For 20 crystals that contain gallium, the basal-plane Drude plasma energy, c-axis product of resistivity and mean free path and formation energy were calculated with r2SCAN in the unnamed plane-wave code. The results follow. The column of mean atomic mass derives from composition alone.

\begin{tabular}{lrrrr}
\hline
crystal & basal-plane Drude plasma energy (eV) & c-axis product of resistivity and mean free path (×10⁻¹⁶ Ω m²) & mean atomic mass (u) & formation energy (eV/atom) \\
\hline
Ga2SbAsN2 (P3m1) & 3.674 & 983.750 & 60.69 & 0.207 \\
BaMgGa (P4/nmm) & 3.927 & 231.090 & 77.12 & -0.374 \\
CaGaN (P4/nmm) & 4.980 & 105.757 & 41.27 & -0.859 \\
CaGaC (P4/nmm) & 4.754 & 47.221 & 40.60 & 0.253 \\
CaAl2Ga2 (P-3m1) & 5.561 & 27.646 & 46.70 & -0.233 \\
MgGa3Pt (I4mm) & 7.013 & 21.068 & 85.71 & -0.435 \\
TiGa2Ag (P3m1) & 3.883 & 20.937 & 73.80 & 0.016 \\
Ga3Ni2 (P-3m1) & 5.956 & 18.196 & 65.31 & -0.428 \\
Li3Ga2 (R-3m) & 5.860 & 17.573 & 32.05 & -0.356 \\
BaZn3Ga (I4mm) & 4.840 & 16.624 & 80.64 & -0.288 \\
Sc2GaC2 (I4/mmm) & 4.231 & 15.951 & 36.73 & -0.545 \\
SrZn3Ga (I4mm) & 5.710 & 13.008 & 70.70 & -0.330 \\
Sc2GaAg (P4/mmm) & 4.316 & 12.445 & 66.88 & -0.498 \\
SrGa2Ag3 (P6/mmm) & 4.445 & 10.889 & 91.78 & -0.235 \\
TiGa3 (P4/mmm) & 5.516 & 10.802 & 64.26 & -0.126 \\
AlGa2Co2 (P-3m1) & 4.965 & 9.353 & 56.86 & -0.235 \\
Ga2CuIr (P4/mmm) & 4.373 & 9.155 & 98.80 & -0.206 \\
GaInAg2 (P4/mmm) & 9.376 & 9.126 & 100.07 & 0.053 \\
GaCu (P3m1) & 9.189 & 8.995 & 66.63 & 0.091 \\
SrGa2Ir3 (P6/mmm) & 4.014 & 6.901 & 133.95 & -0.547 \\
\hline
\end{tabular}

At the two ends of the range in basal-plane Drude plasma energy stand GaInAg2, with 9.376 eV, and Ga2SbAsN2, with 3.674 eV. No clear relation between basal-plane Drude plasma energy and c-axis product of resistivity and mean free path is apparent in this table.